This table collects PBE results for the volume per atom and density of 7 crystals of space group P-6m2. I performed the calculations with VASP. The mean atomic mass is taken from the formula of each crystal and does not come from the computations.

| crystal | volume per atom (Å³) | density (g/cm³) | mean atomic mass (u) |
|---|---|---|---|
| ZrWN2 | 11.3 | 11.15 | 75.77 |
| Ta2Bi2O | 21.5 | 12.29 | 159.17 |
| SnBr4Cl | 40.7 | 3.22 | 78.96 |
| ErSc2Sb3 | 33.4 | 5.16 | 103.74 |
| Li7Sb | 18.8 | 1.89 | 21.29 |
| ZnSn4N | 22.4 | 6.83 | 92.37 |
| LaAl3N2 | 27.6 | 2.48 | 41.31 |

Ta2Bi2O shows the highest density in the table, 12.29 g/cm³, while Li7Sb shows the lowest, 1.89 g/cm³. In general, the density is higher where the mean atomic mass is higher, although the trend is not strict. Compare ErSc2Sb3 and ZrWN2. The mean atomic mass of ErSc2Sb3 is higher (103.74 u against 75.77 u), but its density is lower (5.16 g/cm³ against 11.15 g/cm³), contrary to the tendency. For ErSc2Sb3, the volume per atom is 33.4 Å³, compared with 11.3 Å³ for ZrWN2. As density is mean atomic mass over volume per atom, this larger volume explains why ErSc2Sb3 is the less dense crystal even though its atoms are heavier.